## Young's modulus, longitudinal speed of sound and density across crystals that contain arsenic

Listed are 10 crystals that contain arsenic with their Young's modulus, longitudinal speed of sound and density, as calculated with MACE-MPA-0+D3(BJ) in MACE 0.3.16. Not all of these crystals are necessarily possible to make. Calculations like these do not decide this, and some exist only on paper.

```
crystal       structure  Young's modulus (GPa)  longitudinal speed of sound (km/s)  density (g/cm³)
Al4As3PO16          I-4                     42                                 4.1              2.6
In4As3P           P-43m                     60                                 4.2              5.3
Ga3SbAs2             Pm                     76                                 4.3              5.4
Zn2Sn2As3P           C2                     73                                 4.5              5.3
Al3BiAs2           Imm2                     70                                 4.7              4.8
AlGa5SbAs5           P2                     85                                 4.7              5.1
ZnSnAsP      I2_12_12_1                     77                                 4.7              5.0
Al2Ga2SbAs3        Cmm2                     81                                 4.9              4.6
RuAs2              Pnnm                    283                                 6.3              8.4
Ti4Co4SbAs3       P-43m                    215                                 6.5              7.1
```

The highest Young's modulus is found for RuAs2 and the lowest Young's modulus for Al4As3PO16, at 283 GPa and 42 GPa. In most cases, the Young's modulus increases as the longitudinal speed of sound does.

Against this tendency, Al3BiAs2 has a higher longitudinal speed of sound than Ga3SbAs2 (4.7 km/s against 4.3 km/s) and still a lower Young's modulus (70 GPa against 76 GPa). The mean Young's modulus is 63 GPa for the 4 crystals that contain phosphorus and 135 GPa for the remainder.